# Survey of elastic constant C12 and shear modulus across crystals that contain potassium

The table below gives the elastic constant C12 and shear modulus of 13 crystals that contain potassium, calculated with PBEsol in VASP.

```
crystal           structure  C12 (GPa)  shear modulus (GPa)
K2SrC2O6               R-3m         36                20.15
K3Cu3P2                R-3m         14                14.03
K2Na3Cl5             I4/mmm         20                12.01
KInSe2               I4/mcm         12                13.70
KBa2BrO6              Fm-3m         40                38.95
KPbF3      cubic perovskite         17                14.84
KAsF6                  R-3m         16                 7.86
KTlI2                 P-3m1         12                 5.65
K3Ta2NbO9            P4/mmm         78               126.04
KSr2AsCl2             P-6m2         23                13.23
K2S            antifluorite         12                10.02
KCoO2                  R-3m         85                85.25
KBiF6              P4_2/mcm         18                 3.12
```

Of the crystals listed, K3Ta2NbO9 has the highest shear modulus, at 126.04 GPa, and KBiF6 the lowest shear modulus, at 3.12 GPa. Taken as a whole, the table suggests that a higher shear modulus usually accompanies a higher elastic constant C12. KBiF6 and KInSe2 illustrate an exception: the elastic constant C12 of KBiF6 (18 GPa) is higher than that of KInSe2 (12 GPa), but the shear modulus of KBiF6 (3.12 GPa) is lower than that of KInSe2 (13.70 GPa). Averaged over the 4 crystals that contain oxygen, the shear modulus is 67.60 GPa. For the remaining crystals the average is 10.50 GPa.

It should be borne in mind that some of these crystals exist only on paper, as calculations such as these cannot establish whether each can be made.